The c-axis phonon-limited hole mobility at 300 K, transverse speed of sound and c-axis phonon-limited electron mobility at 300 K of 6 crystals that contain arsenic are tabulated below. I obtained them from calculations with PBEsol, carried out in Quantum ESPRESSO 7.5. The mobility also draws on other calculations: HSE06 bands from VASP, and GGA electron–phonon couplings from Quantum ESPRESSO.

<table>
<tr><th>crystal</th><th>structure</th><th>c-axis phonon-limited hole mobility at 300 K (cm²/(V s))</th><th>transverse speed of sound (km/s)</th><th>c-axis phonon-limited electron mobility at 300 K (cm²/(V s))</th></tr>
<tr><td>AlB2As3</td><td>I-4m2</td><td>1368.5</td><td>4.056</td><td>206</td></tr>
<tr><td>AlBAs2</td><td>P-4m2</td><td>767.5</td><td>3.783</td><td>253</td></tr>
<tr><td>B3BiAs2</td><td>P3m1</td><td>609.5</td><td>3.728</td><td>532</td></tr>
<tr><td>AlBAs2</td><td>P3m1</td><td>276.2</td><td>3.721</td><td>609</td></tr>
<tr><td>AlAs</td><td>wurtzite</td><td>127.1</td><td>3.215</td><td>268</td></tr>
<tr><td>GaAlAs2</td><td>R3m</td><td>226.9</td><td>3.029</td><td>2962</td></tr>
</table>

Transverse speed of sound and c-axis phonon-limited hole mobility at 300 K broadly move together. Most crystals with a higher transverse speed of sound also have a higher c-axis phonon-limited hole mobility at 300 K. One exception is AlAs: its transverse speed of sound is higher than that of GaAlAs2 (3.215 km/s against 3.029 km/s), yet its c-axis phonon-limited hole mobility at 300 K is lower (127.1 cm²/(V s) against 226.9 cm²/(V s)). The transverse speed of sound ranges from 3.029 km/s for GaAlAs2 to 4.056 km/s for AlB2As3.